Using G0W0@PBEsol as implemented in VASP, we computed the band gaps of 13 crystals that contain magnesium, and the table shows them side by side. The structures themselves come from an earlier relaxation with r2SCAN. Unlike the other columns, the mean atomic mass comes straight from the formula rather than from the calculations.

| crystal | mean atomic mass (u) | band gap (eV) |
|---|---|---|
| MgZn3O4 (P3m1) | 36 | 2.5 |
| MgO (rock salt) | 20 | 7.4 |
| MgSe (zinc blende) | 52 | 4.1 |
| CaMgSe2 (P4/mmm) | 56 | 2.2 |
| MgCN2 (R-3m) | 16 | 6.2 |
| MgF2 (P4_2/mnm) | 21 | 11.4 |
| Mg3P2 (P-3m1) | 27 | 1.8 |
| Mg2HgPbSe4 (P3m1) | 97 | 1.3 |
| MgBe4CdTe6 (P3) | 78 | 2.9 |
| MgS (rock salt) | 28 | 4.3 |
| MgSe (wurtzite) | 52 | 4.1 |
| MgPbSe2 (P6_3mc) | 97 | 1.8 |
| MgHf2ZnO6 (R3) | 54 | 6.0 |

Crystals with a higher mean atomic mass tend to have a smaller band gap. One pair that goes against it is MgHf2ZnO6 and Mg3P2. Although MgHf2ZnO6 has the higher mean atomic mass, 54 u compared with 27 u, its band gap of 6.0 eV is larger than the 1.8 eV of Mg3P2. Those that contain selenium, 5 in all, reach a mean band gap of 2.7 eV, while the remaining crystals average 5.3 eV. Of all the crystals listed, MgF2 has the largest band gap (11.4 eV) and Mg2HgPbSe4 the smallest band gap (1.3 eV).